**Results for crystals that contain palladium: degree of spin polarisation near the Fermi level, maximum atomic spin moment and Fermi velocity**

This table holds calculated degree of spin polarisation near the Fermi level, maximum atomic spin moment and Fermi velocity for 11 crystals that contain palladium. The calculations used r2SCAN and were run in the unnamed plane-wave code. All structures had first been relaxed using PBEsol.

| crystal | degree of spin polarisation (%) | max. spin moment of an atom (μB) | mean Fermi velocity (×10⁵ m/s) |
|---|---|---|---|
| LiMnPd2 (Heusler) | 4 | 4.06 | 9.15 |
| MnFePdSi (F-43m) | 88 | 3.42 | 5.45 |
| FePd (C2/m) | 59 | 3.14 | 4.22 |
| CoPd2Rh (C2/m) | 61 | 2.27 | 3.58 |
| CoNiPd2 (Pmm2) | 70 | 2.19 | 3.76 |
| CoNiPd (P3m1) | 72 | 2.09 | 3.48 |
| NiPd (R-3m) | 50 | 1.02 | 4.91 |
| NiPd (CsCl type) | 73 | 0.94 | 4.08 |
| NiPd (P4/mmm) | 78 | 0.94 | 3.30 |
| Ni3Pd (Cmmm) | 68 | 0.91 | 3.27 |
| Ni3Pd (Pmmm) | 78 | 0.90 | 2.81 |

The Fermi velocity and the maximum atomic spin moment tend to increase together in this table. NiPd (R-3m) and CoPd2Rh go against this tendency. NiPd (R-3m) has the higher Fermi velocity of the two (4.91 ×10⁵ m/s against 3.58 ×10⁵ m/s). Yet its maximum atomic spin moment is smaller: 1.02 μB against 2.27 μB. Mean maximum atomic spin moment: 1.28 μB for the 7 crystals that contain nickel, 3.22 μB for the rest. LiMnPd2 has the largest maximum atomic spin moment in the table, at 4.06 μB. Ni3Pd (Pmmm) has the smallest, at 0.90 μB.